Data set: density and volume per atom of crystals of space group I4/mmm

The data set covers 14 crystals of space group I4/mmm. For each of them the density and volume per atom were calculated in the unnamed code with PBE, and the results are listed in the table.

```
crystal	density (g/cm³)	volume per atom (Å³)
TiB3	4.0	8.4
Si2C3	3.6	8.5
CeHf3O8	9.6	11.6
Cd2HgO3	9.3	14.0
Rh	12.2	14.0
AlW3	15.1	15.9
Re3Pb	19.0	16.7
MoAs3	7.8	17.1
SbTe2O3	6.8	17.4
SbS	5.3	24.2
Sr2Pd2Ge	5.6	27.2
In	7.0	27.4
CsZn3	4.3	32.1
I	4.9	43.4
```

The density ranges from 3.6 g/cm³ for Si2C3 up to 19.0 g/cm³ for Re3Pb. There is no evident connection between the density and the volume per atom of the crystals listed here. The relation used for density is a simple one: the mean atomic mass, in u, is divided by the volume per atom, in Å³, and the result is multiplied by 1.6605 to give g/cm³.